# Calculated minimum optical phonon frequency, Poisson's ratio, elastic constant C13 and Young's modulus of crystals of space group P6_3/mmc that contain sodium

For 8 crystals of space group P6_3/mmc that contain sodium I calculated the minimum optical phonon frequency, Poisson's ratio, elastic constant C13 and Young's modulus with PBEsol, using VASP 6.6.1, and the following table sets out the results.

| crystal | min. optical phonon at Γ (cm⁻¹) | Poisson's ratio | C13 (GPa) | Young's modulus (GPa) |
|---|---|---|---|---|
| NaHgSb | -56.7 | 0.295 | 9 | 33.8 |
| KNa2 | 44.7 | 0.282 | 3 | 7.9 |
| CsNa2 | 24.1 | 0.259 | 3 | 6.9 |
| Na3Bi | 34.1 | 0.254 | 4 | 26.8 |
| NaNbSe2 | 39.5 | 0.240 | 36 | 106.2 |
| BaNa2 | 32.5 | 0.229 | 4 | 14.8 |
| NaTaO2 | 58.0 | 0.220 | 58 | 278.2 |
| NaBeBi | 37.2 | 0.217 | 8 | 54.3 |

If I compare two crystals from the table, the one with the higher elastic constant C13 more often than not has the higher Young's modulus. Not every pair fits. For NaHgSb and NaBeBi the elastic constant C13 is 9 GPa and 8 GPa, the Young's modulus 33.8 GPa and 54.3 GPa, so NaHgSb has the lower Young's modulus in spite of its higher elastic constant C13.

If you see a negative value among these phonon frequencies, read it as imaginary. Such a mode shows that the crystal is not stable in this form.